All of the numbers in the following table come from calculations with PBEsol+D3, run in SIESTA. They give the volume per atom, transverse speed of sound and longitudinal speed of sound of 9 crystals that contain antimony.

```
crystal             volume per atom (Å³)  transverse speed of sound (km/s)  longitudinal speed of sound (km/s)
InSb (zinc blende)                34.492                              1.90                                3.58
CsKAgSbCl6 (F-43m)                28.252                              2.03                                4.14
CuSbN2 (I-42d)                    13.250                              2.30                                5.25
K2BiSbO6 (R3)                     16.442                              2.32                                4.45
GaSb (zinc blende)                28.584                              2.39                                4.12
GaAlSb2 (P3m1)                    28.897                              2.48                                4.41
AlInSbP (P3m1)                    27.094                              2.52                                4.69
Ga2SbP (P-4m2)                    24.058                              2.78                                4.89
Al2SbAs (P3m1)                    25.981                              2.86                                5.17
```

In most cases, the crystal with the larger volume per atom of a pair is also the one whose longitudinal speed of sound is lower, so one property tends to fall as the other rises. The comparison of Al2SbAs with K2BiSbO6 goes against the trend. Although Al2SbAs has the larger volume per atom of the two, 25.981 Å³ rather than 16.442 Å³, its longitudinal speed of sound is higher: 5.17 km/s against 4.45 km/s. If we sort the table by volume per atom, InSb comes out on top with 34.492 Å³, and CuSbN2 sits at the bottom with 13.250 Å³.